The table lists the shortest interatomic distance and density of 12 crystals with the diamond structure, calculated with PBE in the unnamed plane-wave code.

| crystal | shortest distance (Å) | density (g/cm³) |
|---|---|---|
| Mg | 2.98 | 1.00 |
| Y | 3.05 | 3.38 |
| Te | 3.11 | 4.57 |
| Sb | 3.02 | 4.74 |
| Zr | 2.72 | 4.90 |
| La | 2.89 | 6.17 |
| Fe | 2.11 | 6.41 |
| Rh | 2.39 | 8.16 |
| W | 2.52 | 12.33 |
| Pt | 2.50 | 13.45 |
| Os | 2.41 | 14.73 |
| Ir | 2.41 | 14.80 |

Values of density range from 1.00 g/cm³ for Mg to 14.80 g/cm³ for Ir. The density is usually lower where the shortest interatomic distance is larger.

Compared with Fe, Pt has a larger shortest interatomic distance (2.50 Å versus 2.11 Å) and yet a higher density (13.45 g/cm³ versus 6.41 g/cm³). Rh and Ir have nearly the same shortest interatomic distance, 2.39 Å and 2.41 Å, but their density differs clearly, 8.16 g/cm³ against 14.80 g/cm³.